PBE+U calculations with VASP were performed for 10 crystals of three elements, and the resulting net spin moment per atom, band gap on the k-point mesh and formation energy are given in the table. Zero stands for any gap under 0.1 eV.

| crystal | structure | net moment per atom (μB) | gap on the k-point mesh (eV) | formation energy (eV/atom) |
|---|---|---|---|---|
| Sr3Co2O5 | Immm | 0.0 | 1.70 | −2.33 |
| Gd2Fe5Si8 | P-3m1 | 1.0 | 0.00 | −0.55 |
| Li3GdCl6 | C2/c | 0.7 | 4.81 | −2.37 |
| MnAg2F5 | C2/c | 0.0 | 1.44 | −2.04 |
| EuGa9Fe2 | P6/mmm | 0.6 | 0.00 | −0.26 |
| Eu2Co12Si7 | P-6 | 0.5 | 0.00 | −0.43 |
| BaGdBr5 | C2/c | 1.0 | 3.00 | −2.38 |
| Ta4Fe3O13 | Cm | 0.2 | 2.13 | −2.68 |
| Eu2InPt2 | C2/c | 2.9 | 0.00 | −0.84 |
| VAg3O3 | I-43m | 0.0 | 1.90 | −0.92 |

Crystals with a larger band gap on the k-point mesh tend to show a lower formation energy. This tendency is not followed by Li3GdCl6 and Ta4Fe3O13. Although the band gap on the k-point mesh of Li3GdCl6 is larger (4.81 eV against 2.13 eV), its formation energy of −2.37 eV/atom is higher than the −2.68 eV/atom of Ta4Fe3O13.